I used the unnamed code with r2SCAN+rVV10 to calculate the effective electron mass and minimum optical phonon frequency for 8 crystals that contain tantalum. The table gives the values I obtained.

```
crystal    structure  electron mass (mₑ)  min. optical phonon at Γ (cm⁻¹)
ScTaO4          Pnc2                1.43                              139
Ba2TaAlO6      Fm-3m                0.91                              143
TaSbC2           R3m                0.48                               76
YTaPb2O6        Amm2                0.42                               47
Mg2TaAlO6      Fm-3m                0.34                             −324
TaInGe2O6     P4/mmm                0.28                             −313
TaAlPb2O6      Fm-3m                0.28                               32
TaInSn2O6     P4/mmm                0.26                             −230
```

In general I found that a higher minimum optical phonon frequency goes together with a larger effective electron mass, but not in every case. An example that breaks the pattern is TaInSn2O6 compared with Mg2TaAlO6. Its minimum optical phonon frequency (−230 cm⁻¹) is higher than that of Mg2TaAlO6 (−324 cm⁻¹), and still its effective electron mass (0.26 mₑ) is smaller than the 0.34 mₑ of Mg2TaAlO6. The minimum optical phonon frequency ranges from −324 cm⁻¹ for Mg2TaAlO6 to 143 cm⁻¹ for Ba2TaAlO6. A note on reading the table: I wrote imaginary frequencies with a minus sign, so any negative value means the structure is unstable in this form.